Calculated product of resistivity and mean free path, volume per atom and electron mean free path at 300 K for crystals that contain gold

For 9 crystals that contain gold I calculated the product of resistivity and mean free path, volume per atom and electron mean free path at 300 K with PBEsol, using the unnamed code, and collected the results below.

```
crystal	resistivity × mean free path (×10⁻¹⁶ Ω m²)	volume per atom (Å³)	electron mean free path at 300 K (nm)
LuAu (CsCl type)	11.33	21.0	6.29
MgScAu2 (Heusler)	9.27	18.0	7.53
Cu4AuSn (F-43m)	8.92	13.9	8.26
AuPdSn2 (P-3m1)	11.29	20.9	9.63
NaAu (Fd-3m)	15.54	19.3	10.01
MgAuSn (P6_3mc)	13.53	21.9	10.27
InCu4Au (F-43m)	9.20	13.8	10.44
InAu5 (R32)	10.31	17.6	13.46
Cu3Au (I4/mmm)	8.02	12.8	33.01
```

There is a rough trend. A larger product of resistivity and mean free path usually comes with a larger volume per atom. Compare NaAu and LuAu: NaAu has a product of resistivity and mean free path of 15.54 ×10⁻¹⁶ Ω m² and LuAu one of 11.33 ×10⁻¹⁶ Ω m², so NaAu has the larger product of resistivity and mean free path. Its volume per atom is smaller, though: 19.3 Å³ for NaAu, 21.0 Å³ for LuAu.